Table of band gap and mean nearest-neighbour distance for crystals of space group P4/nmm that contain oxygen

The band gap and mean nearest-neighbour distance shown here for 9 crystals of space group P4/nmm that contain oxygen come from PBE calculations run in VASP 6.6.1.

```
crystal  band gap (eV)  mean nearest-neighbour distance (Å)
TaPO5            3.840                                 1.62
LiGdSO           2.536                                 2.35
Zn3SiO5          1.740                                 1.81
LaZnNO           1.506                                 2.25
LaAgSO           1.341                                 2.54
LaCuTeO          1.230                                 2.54
Cd3SiO5          0.951                                 1.92
ZrSiO            0.000                                 2.25
Hg3SiO5          0.000                                 1.95
```

The series Zn3SiO5 1.740 eV, Cd3SiO5 0.951 eV, Hg3SiO5 0.000 eV changes one element down a group, and each step lowers the band gap. For this set of crystals, band gap and mean nearest-neighbour distance vary without any clear connection. Band gap averages 0.673 eV among the 4 crystals that contain silicon and 2.091 eV among the others.